**Crystals of space group Immm compared by density and formation energy**

Each of the 9 crystals of space group Immm in the table has its density and formation energy listed, as calculated with SevenNet-l3i5 in SevenNet 0.13.0.

| crystal | density (g/cm³) | formation energy (eV/atom) |
|---|---|---|
| Y2AlN3 | 5.29 | −1.329 |
| Mg3ZnF8 | 3.48 | −3.268 |
| VPt2 | 16.54 | −0.559 |
| WMo3 | 12.23 | −0.035 |
| CdAg2 | 9.57 | −0.066 |
| Sc2BiN3 | 7.14 | −0.911 |
| PtRu2 | 15.12 | 0.024 |
| Zr2SN2 | 4.60 | −1.615 |
| IrRu2 | 15.45 | 0.003 |

PtRu2 tops the table in formation energy with 0.024 eV/atom, while Mg3ZnF8 comes last with −3.268 eV/atom. Crystals with a higher formation energy mostly have a higher density as well. An exception appears with WMo3 (formation energy −0.035 eV/atom, density 12.23 g/cm³) and VPt2 (formation energy −0.559 eV/atom, density 16.54 g/cm³): the crystal with the higher formation energy, WMo3, has the lower density.